**Density of states near the Fermi level and formation energy calculated for crystals that contain titanium**

Using VASP, the density of states near the Fermi level and formation energy of the 12 crystals that contain titanium collected in this table were computed with OFR2. No calculation is involved in the mean atomic mass, which follows from the composition given by the formula.

| crystal | structure | DOS within 0.2 eV of the Fermi level (states/eV per atom) | formation energy (eV/atom) | mean atomic mass (u) |
|---|---|---|---|---|
| Hf2TiTaN2 | Amm2 | 0.403 | −1.32 | 102.30 |
| Ti3Ta3SiGe2 | P-62m | 0.802 | −0.54 | 95.53 |
| TiTe | WC type | 0.314 | −0.70 | 87.73 |
| Zr2TiIn | P4/mmm | 0.952 | −0.18 | 86.28 |
| Zr3Ti3SiGe2 | P-62m | 0.602 | −0.82 | 65.62 |
| Ti3Sn | Pm-3n | 1.635 | −0.31 | 65.58 |
| HfTi2TaN4 | Pmm2 | 0.426 | −1.74 | 63.90 |
| Ti2Nb | Cmcm | 1.327 | 0.09 | 62.88 |
| HfTi2MoN4 | Pmm2 | 0.486 | −1.57 | 53.28 |
| ZrHfTi2N4 | Pmm2 | 0.288 | −1.87 | 52.68 |
| Ba2TiNbO6 | Fm-3m | 0.215 | −3.17 | 51.14 |
| Ti2V | Cmcm | 1.308 | 0.11 | 48.89 |

Moving to entries with a higher density of states near the Fermi level, one usually finds that the formation energy is higher as well. One deviation concerns HfTi2MoN4 and TiTe, where the density of states near the Fermi level is higher for HfTi2MoN4 (0.486 states/eV per atom, compared with 0.314 states/eV per atom for TiTe) but the formation energy of HfTi2MoN4 (−1.57 eV/atom) is lower than that of TiTe (−0.70 eV/atom). With 1.635 states/eV per atom, Ti3Sn shows the highest density of states near the Fermi level in the table, while the lowest density of states near the Fermi level, 0.215 states/eV per atom, belongs to Ba2TiNbO6.